The table lists minimum direct gaps for 9 crystals that contain iodine, calculated with LDA (VWN) in FLEUR. The crystal structures were relaxed beforehand with rVV10. Unlike the other columns, mean atomic mass needs no calculation beyond the formula.

<table>
<tr><th>crystal</th><th>structure</th><th>mean atomic mass (u)</th><th>minimum direct gap (eV)</th></tr>
<tr><td>CdI2</td><td>CdI2 type</td><td>122.07</td><td>2.04</td></tr>
<tr><td>CdI2</td><td>P3m1</td><td>122.07</td><td>2.04</td></tr>
<tr><td>CdI2</td><td>P6_3mc</td><td>122.07</td><td>2.01</td></tr>
<tr><td>CdI2</td><td>R-3m</td><td>122.07</td><td>2.01</td></tr>
<tr><td>Pb3I5Br</td><td>P3m1</td><td>148.44</td><td>1.96</td></tr>
<tr><td>Ge3I5Br</td><td>P3m1</td><td>103.59</td><td>1.64</td></tr>
<tr><td>In2ICl</td><td>Amm2</td><td>98.00</td><td>1.21</td></tr>
<tr><td>YPbPI2</td><td>P-6m2</td><td>116.18</td><td>0.79</td></tr>
<tr><td>YPbSbI2</td><td>P-6m2</td><td>134.33</td><td>0.48</td></tr>
</table>

Sorting by the mean atomic mass leaves the minimum direct gap without a clear pattern. The 4 crystals that contain cadmium have a mean minimum direct gap of 2.02 eV, the others one of 1.22 eV.